Formation energy, volume per atom and density of states near the Fermi level computed for a set of crystals of space group I4/m

Below are calculated formation energy, volume per atom and density of states near the Fermi level for 12 crystals of space group I4/m. The method throughout is PBE, and the code is Quantum ESPRESSO. Keep in mind that the mean atomic mass is fixed by the formula and is not an output of the calculations.

| crystal | formation energy (eV/atom) | volume per atom (Å³) | mean atomic mass (u) | DOS within 0.2 eV of the Fermi level (states/eV per atom) |
|---|---|---|---|---|
| Nb5Sb4 | -0.303 | 21.536 | 106 | 0.463 |
| Mo5As4 | -0.273 | 17.141 | 87 | 0.471 |
| TiMo4 | -0.123 | 15.743 | 86 | 0.624 |
| Al4W | -0.109 | 15.415 | 58 | 0.515 |
| Sr2ZrNbO6 | -3.042 | 13.764 | 46 | 0.245 |
| Sr2HfRuO6 | -2.578 | 13.145 | 55 | 0.282 |
| CoRePb2O6 | -1.207 | 12.813 | 76 | 0.458 |
| Sr2TiNbO6 | -3.017 | 12.775 | 41 | 0.226 |
| Sr2TiIrO6 | -2.391 | 12.348 | 51 | 0.463 |
| Ta4WC5 | -0.477 | 11.052 | 97 | 0.346 |
| Li4MoO4 | -1.906 | 10.523 | 21 | 0.284 |
| Ti4O5 | -2.709 | 10.208 | 30 | 0.448 |

Of all the entries, Nb5Sb4 has the largest volume per atom, at 21.536 Å³, and Ti4O5 has the smallest, at 10.208 Å³. On the whole, the mean atomic mass goes up as the volume per atom goes up. Expect some exceptions. An exception to watch for is Sr2ZrNbO6. Its volume per atom of 13.764 Å³ is above the 11.052 Å³ of Ta4WC5, and still its mean atomic mass (46 u) is lower than that of Ta4WC5 (97 u). For the 7 entries that contain oxygen, the mean volume per atom comes to 12.225 Å³. For all other entries it is 16.177 Å³.